Density of states near the Fermi level and volume per atom calculated for crystals of four elements

The table lists the density of states near the Fermi level and volume per atom of 6 crystals of four elements, as calculated with vdW-DF-cx in SIESTA. No calculation is required for the mean atomic mass, which is determined by the formula.

| crystal | DOS within 0.2 eV of the Fermi level (states/eV per atom) | volume per atom (Å³) | mean atomic mass (u) |
|---|---|---|---|
| TaSi3SnC3 (R3m) | 0.42 | 13.442 | 52.5 |
| Hf2TiNbSi4 (Pmmm) | 0.52 | 16.221 | 76.3 |
| Ag2SnPbS5 (P3m1) | 0.58 | 20.847 | 78.0 |
| RbVCuN2 (P-4m2) | 0.37 | 15.907 | 45.6 |
| WMoBr2N2 (P-6m2) | 0.70 | 14.540 | 77.9 |
| Lu4Ag2AuRu (R-3m) | 0.55 | 20.426 | 151.7 |

The mean atomic mass is mostly higher where the volume per atom is larger. Against this trend, the mean atomic mass of Hf2TiNbSi4 (76.3 u) is lower than that of WMoBr2N2 (77.9 u), even though the volume per atom of Hf2TiNbSi4 (16.221 Å³) is larger than that of WMoBr2N2 (14.540 Å³). Among the crystals listed, Ag2SnPbS5 has the largest volume per atom, at 20.847 Å³, and TaSi3SnC3 the smallest, at 13.442 Å³.